For 9 crystals that contain niobium, the elastic constant C33, density and elastic constant C13 were calculated with PET-OMAD-S, using UPET 0.3.1, and are given in the following table.

```
crystal     structure  C33 (GPa)  density (g/cm³)  C13 (GPa)
NbW2CN2         P-6m2      708.1             13.4        212
TaNbGe           P3m1      227.1             10.8        160
Hf2TiNb2N5       I4mm      531.1             10.3        119
NbMo2       CdI2 type      289.3              9.9        188
TaNb2C3         P-6m2      609.3              9.8        160
Ta2Nb3P5         R-3m      241.8              8.3        143
NbP            I4_1md      237.2              6.6        121
NbGaC2          P-3m1      212.7              6.1        112
Li7NbO6            R3      173.5              3.1         62
```

- The density and the elastic constant C13 tend to rise together across the table.
- Of Hf2TiNb2N5 and TaNb2C3, it is Hf2TiNb2N5 that has the higher density (10.3 g/cm³, against 9.8 g/cm³ for TaNb2C3). Its elastic constant C13, however, is lower: 119 GPa against 160 GPa.
- With respect to the density, the extremes are NbW2CN2 at 13.4 g/cm³ and Li7NbO6 at 3.1 g/cm³.